For 6 crystals that contain fluorine we computed the maximum atomic spin moment and band gap with PBEsol+U in SIESTA, and the results are collected in the table. We did not relax the structures with the same method. They had been relaxed with r2SCAN before these calculations. The mean atomic mass is included for reference and is simply worked out from the formula of each crystal.

| crystal | structure | max. spin moment of an atom (μB) | band gap (eV) | mean atomic mass (u) |
|---|---|---|---|---|
| MnPbSbF | P4/nmm | 4.37 | 0.3 | 101 |
| BaMnSbF | P4/nmm | 4.45 | 1.2 | 83 |
| SrMnSbF | P4/nmm | 4.38 | 1.0 | 71 |
| CaMnSbF | P4/nmm | 4.30 | 0.8 | 59 |
| CsNiF3 | cubic perovskite | 1.77 | 3.8 | 50 |
| KNiF3 | cubic perovskite | 1.75 | 4.3 | 31 |

In the maximum atomic spin moment column the two ends are BaMnSbF and KNiF3: BaMnSbF has the largest maximum atomic spin moment with 4.45 μB, and KNiF3 the smallest maximum atomic spin moment with 1.75 μB. There is a tendency in the table: a higher mean atomic mass mostly comes with a larger maximum atomic spin moment. An example that breaks the trend is MnPbSbF, which has a higher mean atomic mass than BaMnSbF (101 u and 83 u) but a maximum atomic spin moment that is smaller (4.37 μB and 4.45 μB). A clear example of a group trend is CaMnSbF 4.30 μB, SrMnSbF 4.38 μB, BaMnSbF 4.45 μB: one element moves down its group, and with each step the maximum atomic spin moment goes up.